**Table of band gap, formation energy and density for crystals that contain scandium**

Using CP2K 2026.2 and LDA, we calculated the band gap, formation energy and density for 12 crystals that contain scandium, and the table shows the results. One property here is not a result of the calculations at all: the mean atomic mass follows from the formula alone. Keep in mind that LDA tends to give band gaps smaller than those found in measurements.

| crystal | structure | band gap (eV) | formation energy (eV/atom) | density (g/cm³) | mean atomic mass (u) |
|---|---|---|---|---|---|
| YScAl2O6 | P-3m1 | 4.08 | -3.60 | 4.4 | 28 |
| Sc2O3 | C2/m | 3.75 | -3.87 | 4.0 | 28 |
| ScInO3 | C2/m | 2.91 | -2.79 | 5.6 | 42 |
| ScSbTe3 | P3m1 | 0.66 | -0.49 | 5.4 | 110 |
| ScAgI4 | P2/m | 0.63 | -1.27 | 5.6 | 110 |
| Y2ScInN4 | Pmmm | 0.53 | -1.63 | 6.4 | 49 |
| YSc6InN8 | C2/m | 0.25 | -2.03 | 5.3 | 37 |
| Sc4GeTe7 | P-3m1 | 0.20 | -1.05 | 5.7 | 95 |
| ScBiTe2S | R3m | 0.16 | -0.90 | 6.7 | 108 |
| ScB5As6 | Amm2 | 0.00 | 0.45 | 5.0 | 46 |
| ScB2As3 | P-3m1 | 0.00 | 0.08 | 5.3 | 49 |
| ScBSb2 | Pmma | 0.00 | 0.23 | 6.0 | 75 |

Averaged over the 3 crystals that contain oxygen, the band gap is 3.58 eV. Averaged over all the others, it is 0.27 eV. Crystals with a larger band gap tend to have a lower formation energy, though not in every case. Compare ScSbTe3 with YSc6InN8. ScSbTe3 has a larger band gap, 0.66 eV against 0.25 eV, and still its formation energy, at -0.49 eV/atom, is higher than that of YSc6InN8, at -2.03 eV/atom.